# Calculated change in volume per atom and distance to the site's neighbours for point defects in crystals that contain arsenic

Here we look at 10 point defects in crystals that contain arsenic. Their change in volume per atom and distance to the site's neighbours were calculated with PET-OMat-S+D3(BJ), using UPET, and are given in the table.

| crystal | crystal structure | defect | change in volume (%) | mean distance to neighbours (Å) |
|---|---|---|---|---|
| Al5In2As4P3 | R3m | Te-doped, cell of 42 atoms | 1.7 | 2.71 |
| Al5GaAs3P3 | P3m1 | S-doped, cell of 36 atoms | -0.2 | 2.45 |
| GaAs | wurtzite | 5.56% C | -3.5 | 2.04 |
| Li4Zn4As3P | P-43m | Si-doped, cell of 24 atoms | -0.4 | 2.47 |
| Sb2AsS2 | C2/m | I-doped, cell of 30 atoms | 3.2 | 2.97 |
| AlGaSbAs | Pmm2 | Cd-doped, cell of 32 atoms | 0.9 | 2.69 |
| InAs | I-4m2 | S-doped, −3% biaxial strain in the (001) plane, cell of 32 atoms | 0.0 | 2.64 |
| GaInSbAs | R3m | 25% Sn | 2.9 | 2.70 |
| BAs | zinc blende | Ge-doped, cell of 32 atoms | 0.2 | 2.07 |
| Al8BiAs7 | Pmm2 | Ga-doped, cell of 32 atoms | 0.1 | 2.50 |

When we compare the distance to the site's neighbours with the change in volume per atom, we see that a larger distance to the site's neighbours usually comes with a larger change in volume per atom. Si-doped Li4Zn4As3P and Ge-doped BAs depart from this pattern. The distance to the site's neighbours is larger for Si-doped Li4Zn4As3P (2.47 Å) than for Ge-doped BAs (2.07 Å), yet the change in volume per atom of Si-doped Li4Zn4As3P, at -0.4 %, is smaller than the 0.2 % found for Ge-doped BAs. If we only looked at the distance to the site's neighbours, GaAs with 5.56% C and Ge-doped BAs would seem alike (2.04 Å and 2.07 Å), but the change in volume per atom separates them clearly (-3.5 % against 0.2 %).